**Crystals that contain rubidium: calculated band gap, formation energy and volume per atom**

We calculate the band gap, formation energy and volume per atom of 11 crystals that contain rubidium with PBE, using SIESTA 5.4.2, and collect the results in the table below. The column with the mean atomic mass follows from the formula and does not depend on the calculations.

| crystal | structure | band gap (eV) | formation energy (eV/atom) | volume per atom (Å³) | mean atomic mass (u) |
|---|---|---|---|---|---|
| RbBaInP2 | P-4m2 | 0.0 | -0.419 | 40.7 | 79.9 |
| RbMnCuN2 | P-4m2 | 0.0 | -0.070 | 16.7 | 46.4 |
| Rb3Bi | P6_3/mmc | 0.0 | -0.358 | 49.1 | 116.3 |
| RbNa2BO3 | Pmmn | 2.9 | -2.086 | 14.2 | 27.2 |
| RbTaCuN2 | P-4m2 | 0.0 | -0.397 | 18.5 | 71.6 |
| RbLiS | P6_3/mmc | 2.4 | -1.254 | 25.8 | 41.5 |
| Rb2AgBiCl6 | P4/mmm | 0.0 | -1.385 | 34.2 | 70.0 |
| RbFeNiAs2 | I-4m2 | 0.0 | -0.304 | 21.0 | 70.0 |
| RbKSn2O3 | R-3m | 1.3 | -1.428 | 23.9 | 58.6 |
| RbVO2 | P4/mmm | 0.0 | -0.679 | 15.2 | 42.1 |
| RbNa3O12 | I-42m | 0.0 | -0.636 | 14.4 | 21.7 |

- Sort the table by volume per atom, and the mean atomic mass mostly increases along with it.
- RbLiS and RbTaCuN2 go against the tendency. The volume per atom of RbLiS is larger (25.8 Å³, compared with 18.5 Å³), and still its mean atomic mass is lower: 41.5 u compared with 71.6 u.
- The volume per atom ranges from 14.2 Å³ for RbNa2BO3 up to 49.1 Å³ for Rb3Bi.
- Averaged over the 4 crystals that contain oxygen, the volume per atom comes to 16.9 Å³. The other crystals give a mean of 29.4 Å³.

PBE usually gives volumes slightly larger than measured ones, and so densities that are slightly too low.